Computed band gap, density and mean nearest-neighbour distance of crystals that contain yttrium

For 10 crystals that contain yttrium, the band gap, density and mean nearest-neighbour distance were calculated with optB88-vdW in SIESTA. The results are given below.

```
crystal      structure  band gap (eV)  density (g/cm³)  mean nearest-neighbour distance (Å)
Y2CN2O2          P-3m1            4.0            4.210                                 1.82
YAlO3             R-3c            5.0            5.237                                 1.98
YAgF4             R-3m            2.4            5.036                                 2.29
YScIn2N4            Cm            0.9            6.579                                 2.31
YSc2InN4        I4/mmm            0.7            5.643                                 2.33
Y2InN3           P-3m1            1.3            6.513                                 2.41
YTaBr7Cl            P1            1.3            4.556                                 2.54
YScIr4           F-43m            0.0           14.254                                 2.80
YNiBi     half-Heusler            0.2            8.710                                 2.81
YTl          CsCl type            0.0            8.930                                 3.28
```

There is an inverse tendency: where the density is higher, the band gap is usually smaller. The tendency does not hold for YAlO3 and YTaBr7Cl. Although YAlO3 has a higher density (5.237 g/cm³ against 4.556 g/cm³), its band gap is larger (5.0 eV against 1.3 eV). Of the crystals listed, 3 contain scandium. Their mean density is 8.825 g/cm³, while the others average 6.170 g/cm³. The density ranges from 4.210 g/cm³ for Y2CN2O2 to 14.254 g/cm³ for YScIr4.